# Computed density of states near the Fermi level and defect formation energy for point defects in crystals that contain nickel

For 10 point defects in crystals that contain nickel, the table gives the density of states near the Fermi level and defect formation energy as calculated with PBE in Quantum ESPRESSO 7.5.

```
crystal     crystal structure                                             defect  DOS within 0.4 eV of the Fermi level (states/eV per atom)  defect formation energy (eV)
Ni3RuSi8                Pm-3m                       Ni vacancy, cell of 23 atoms                                                       0.26                          2.25
Co3NiSi8               I4/mmm  Si-on-Co antisite (site 2 of 2), cell of 24 atoms                                                       0.27                          2.98
CoNi2RuSi8             P4/mmm                  Co interstitial, cell of 25 atoms                                                       0.30                         −0.35
Al2NiCu                P4/mmm                Ni-on-Al antisite, cell of 32 atoms                                                       0.33                          0.35
NiPtSi                  I-4m2                       Pt vacancy, cell of 23 atoms                                                       0.47                          2.46
Ni2SbAs                 P-6m2                       As vacancy, cell of 31 atoms                                                       0.59                          1.46
NiS                 NiAs type                 S-on-Ni antisite, cell of 36 atoms                                                       0.74                          3.45
V6Ni16Si7               Fm-3m  Ni-on-Si antisite (site 2 of 2), cell of 29 atoms                                                       0.99                          2.60
FeNi                     R-3m                Fe-on-Ni antisite, cell of 32 atoms                                                       1.02                          0.17
FeNi6Pt                P4/mmm                Ni-on-Pt antisite, cell of 32 atoms                                                       1.20                          0.32
```

In this table, the density of states near the Fermi level and the defect formation energy show no clear connection.

Each defect is neutral, and its energy refers to exchange of atoms with the pure elements.